The table below lists 15 crystals of space group Fmmm with their Poisson's ratio, Young's modulus, transverse speed of sound and longitudinal speed of sound. All values were calculated with MACE-MPA-0 in MACE 0.3.16. Calculations of this kind do not tell us whether all of these crystals can actually be made. Some of them exist only on paper.

| crystal | Poisson's ratio | Young's modulus (GPa) | transverse speed of sound (km/s) | longitudinal speed of sound (km/s) |
|---|---|---|---|---|
| Cs2Pd2PtSe4 | 0.33 | 19.2 | 1.10 | 2.189 |
| K5Sr2P3 | 0.25 | 32.3 | 2.36 | 4.059 |
| Pd2SeO | 0.41 | 52.4 | 1.56 | 4.066 |
| ScTaFe | 0.37 | 98.6 | 1.95 | 4.353 |
| Pd3PtS4 | 0.39 | 67.7 | 1.88 | 4.423 |
| Cr2Pd3Pt3 | 0.30 | 236.1 | 2.55 | 4.817 |
| Nb2W3 | 0.34 | 279.4 | 2.68 | 5.455 |
| Nb2Re | 0.36 | 222.3 | 2.59 | 5.556 |
| CoMo2 | 0.39 | 165.9 | 2.45 | 5.673 |
| NbMo2 | 0.35 | 241.1 | 3.05 | 6.410 |
| FeCo7Ni8 | 0.28 | 286.8 | 3.56 | 6.454 |
| Ta2VAl9 | 0.23 | 248.0 | 4.09 | 6.878 |
| HfSiGe2Sn4O16 | 0.28 | 250.6 | 3.84 | 6.939 |
| TiTa2Al9 | 0.22 | 258.5 | 4.25 | 7.065 |
| ZrSi4GeSn2O16 | 0.27 | 292.4 | 4.67 | 8.347 |

Crystals with a higher transverse speed of sound tend to have a higher Young's modulus as well, though not in every case. Compare Ta2VAl9 with Nb2W3: Ta2VAl9 has a higher transverse speed of sound (4.09 km/s versus 2.68 km/s), and still its Young's modulus of 248.0 GPa is lower than the 279.4 GPa of Nb2W3. The 4 crystals that contain palladium have a mean Young's modulus of 93.8 GPa. For the others the mean is 216.0 GPa. The highest Young's modulus in the table belongs to ZrSi4GeSn2O16 (292.4 GPa). The lowest Young's modulus belongs to Cs2Pd2PtSe4 (19.2 GPa).